## Crystals of space group P-6m2: formation energy and elastic constant C13

This table gathers calculated formation energy and elastic constant C13 for 17 crystals of space group P-6m2. The calculations were done in the unnamed code with PBEsol.

| crystal | formation energy (eV/atom) | C13 (GPa) |
|---|---|---|
| W3Mo2C5 | −0.2383 | 182 |
| TaNb5N6 | −1.3087 | 181 |
| Ta4NbP5 | −1.0405 | 168 |
| CuRh3 | 0.0768 | 162 |
| Ta4NbN5 | −1.3342 | 158 |
| Ta3Nb2N5 | −1.3334 | 155 |
| Ta4NbC5 | −0.2472 | 150 |
| Zr4AlSiN2 | −1.2524 | 118 |
| TaVCN | −0.7550 | 109 |
| Fe3Ge2 | −0.1246 | 72 |
| In2Ni3Ag | −0.0461 | 70 |
| Ti4AlInC2 | −0.7634 | 62 |
| Al3Cd | 0.0620 | 60 |
| Sr2Au2AsP | −0.9364 | 30 |
| Mg2BrCl3 | −1.6403 | 12 |
| Na3BrCl2 | −1.7481 | 12 |
| K2ZnHgAs2 | −0.3731 | 9 |

Of the crystals in the table, CuRh3 has the highest formation energy, at 0.0768 eV/atom, and Na3BrCl2 has the lowest formation energy, at −1.7481 eV/atom. We see no clear link between the elastic constant C13 and the formation energy among these crystals. W3Mo2C5 (182 GPa) and TaNb5N6 (181 GPa) match closely in elastic constant C13. In formation energy they are clearly apart, with −0.2383 eV/atom and −1.3087 eV/atom. Taking only the 5 crystals that contain nitrogen, we get a mean formation energy of −1.1967 eV/atom. The other crystals give −0.5849 eV/atom.